# Calculated density of states near the Fermi level, work function and surface energy for films with (001) faces

The table gives density of states near the Fermi level, work function and surface energy of 12 films with (001) faces. These are calculated values, obtained with r2SCAN in the unnamed code.

| crystal | crystal structure | film | DOS within 0.2 eV of the Fermi level (states/eV per atom) | work function (eV) | surface energy (J/m²) |
|---|---|---|---|---|---|
| Ti6CN5(001) | Cmmm | 6.4 Å | 0.39 | 2.785 | 1.408 |
| ThPd(001) | Pnma | 11.6 Å | 1.00 | 2.989 | 1.453 |
| Zr2Ag(001) | I4/mmm | 11.9 Å | 1.30 | 3.744 | 2.486 |
| ZrAg(001) | P4/nmm | 19.6 Å | 0.88 | 3.983 | 2.491 |
| WMoC(001) | P2_12_12 | 6.0 Å | 0.64 | 4.352 | 3.368 |
| PtSn4(001) | Ccce | 12.8 Å | 0.43 | 4.355 | 0.647 |
| PaC2(001) | I4/mmm | 12.2 Å | 0.91 | 4.471 | 1.692 |
| Al2CoNi(001) | P2_1 | 13.7 Å | 0.63 | 4.474 | 2.704 |
| NiGe(001) | Pnma | 8.8 Å | 0.44 | 4.617 | 1.571 |
| CoIrSiGe(001) | P2_1 | 9.4 Å | 0.68 | 4.732 | 1.442 |
| CoNiSi2(001) | P2_1 | 8.9 Å | 0.47 | 4.747 | 1.378 |
| ThB12(001) | Fm-3m | 11.3 Å | 0.27 | 4.958 | 3.630 |

The surface energy ranges from 0.647 J/m² for PtSn4(001) to 3.630 J/m² for ThB12(001). In this table the density of states near the Fermi level and the surface energy show no clear relation.